Below are r2SCAN+D3(BJ)-ATM values of refractive index and band gap for 13 crystals of two elements, obtained with the unnamed plane-wave code. Before these calculations, each structure was relaxed with r2SCAN. The mean atomic mass is not a calculated result but follows from the formula.

| crystal | structure | long-wavelength refractive index | mean atomic mass (u) | band gap (eV) |
|---|---|---|---|---|
| Ga2O3 | R-3c | 2.001 | 37 | 3.55 |
| HfO2 | Pbcn | 2.094 | 70 | 5.29 |
| CaF2 | Pnma | 1.526 | 26 | 8.73 |
| HfO2 | Pca2_1 | 2.168 | 70 | 4.94 |
| ZrO2 | Pca2_1 | 2.245 | 41 | 4.40 |
| SiO2 | C222_1 | 1.467 | 20 | 6.33 |
| Sc2S3 | C2/m | 2.675 | 37 | 1.44 |
| CaCl2 | Pnma | 1.780 | 37 | 5.69 |
| SnO2 | Pbcn | 2.052 | 50 | 2.07 |
| Ga2O3 | C2/m | 1.942 | 37 | 3.02 |
| ZrO2 | P2_1/c | 2.204 | 41 | 4.15 |
| GeSe2 | I-42d | 2.554 | 77 | 1.99 |
| Y2O3 | P-3m1 | 2.028 | 45 | 4.69 |

A higher refractive index tends to go with a smaller band gap. The trend does not hold for HfO2 (Pca2_1) and Ga2O3 (C2/m): with a higher refractive index (2.168 against 1.942), HfO2 (Pca2_1) has a larger band gap (4.94 eV against 3.02 eV). The refractive index is highest for Sc2S3, at 2.675, and lowest for SiO2, at 1.467.